# Computed maximum shift of a host atom, outward shift of the neighbours and defect formation energy for antimony vacancies

Calculated with r2SCAN in the unnamed plane-wave code, the maximum shift of a host atom, outward shift of the neighbours and defect formation energy of 9 antimony vacancies are collected in the table below.

```
crystal         crystal structure                                                      defect  max. shift of a host atom (Å)  mean outward shift of neighbours (Å)  defect formation energy (eV)
Na2SrCdSb2                 Pmc2_1  Sb vacancy (next to 2 Cd, 6 Na and 1 Sr), cell of 23 atoms                          0.377                                 -0.01                          2.34
In5Sb2AsP2                     Cm                  Sb vacancy (site 1 of 2), cell of 29 atoms                          0.669                                 -0.44                          2.38
Al3Ga4InSb6As2                 Pm                  Sb vacancy (site 6 of 6), cell of 31 atoms                          0.749                                 -0.22                          3.30
Ga2SbAs                       R3m                                Sb vacancy, cell of 27 atoms                          0.626                                 -0.32                          2.75
GaIn2Sb3                     P3m1        Sb vacancy (next to 3 Ga and 1 In), cell of 23 atoms                          0.940                                 -0.12                          2.74
Ga3InSb3As                   Amm2        Sb vacancy (next to 2 Ga and 2 In), cell of 31 atoms                          0.750                                 -0.39                          1.68
Pa3Sb4                      I-43d                                Sb vacancy, cell of 27 atoms                          0.340                                  0.04                          2.99
SrCuSb                   P6_3/mmc                                Sb vacancy, cell of 23 atoms                          0.059                                  0.06                          3.98
PtSb2                        Pa-3                                Sb vacancy, cell of 23 atoms                          0.289                                 -0.02                          2.72
```

Among these crystals, the Sb vacancy in SrCuSb has the largest outward shift of the neighbours, at 0.06 Å, while the Sb vacancy in In5Sb2AsP2 has the smallest, at -0.44 Å. The outward shift of the neighbours and the maximum shift of a host atom tend to move in opposite directions: crystals with a larger outward shift of the neighbours mostly show a smaller maximum shift of a host atom. An exception is the Sb vacancy in GaIn2Sb3 against the Sb vacancy in In5Sb2AsP2: the Sb vacancy in GaIn2Sb3 has the larger outward shift of the neighbours of the two (-0.12 Å against -0.44 Å), yet its maximum shift of a host atom of 0.940 Å is larger than that of the Sb vacancy in In5Sb2AsP2 (0.669 Å).